**Films that contain phosphorus: mean nearest-neighbour distance and band gap**

This entry records calculated mean nearest-neighbour distance and band gap for 11 films that contain phosphorus. All values were obtained with r2SCAN as implemented in GPAW.

```
crystal         crystal structure    film  mean nearest-neighbour distance (Å)  band gap (eV)
GaRu2P(100)                  P2_1  14.1 Å                               2.3242            0.0
CoP(100)                     Pnma  12.5 Å                               2.1768            0.0
B3AsP2(11-20)                P3m1   9.8 Å                               1.9486            0.7
SrCaPCl(110)               P4/mmm  15.2 Å                               2.8775            1.0
AlIn2As2P(010)               Imm2  18.7 Å                               2.4883            1.3
AlP(110)              zinc blende   9.7 Å                               2.3419            1.4
InP(11-20)               wurtzite   6.3 Å                               2.5251            1.5
Al2PN(11-20)                 P3m1   8.6 Å                               1.9754            1.6
Al2SbP(11-20)                 R3m   4.1 Å                               2.3766            2.2
GaP(0001)                    R-3m   6.4 Å                               2.2606            2.2
Cd2PCl(11-20)                P3m1   4.3 Å                               2.4642            2.2
```

Of the crystals in the table, SrCaPCl(110) has the largest mean nearest-neighbour distance (2.8775 Å) and B3AsP2(11-20) the smallest (1.9486 Å). Within this set, the mean nearest-neighbour distance shows no evident dependence on the band gap.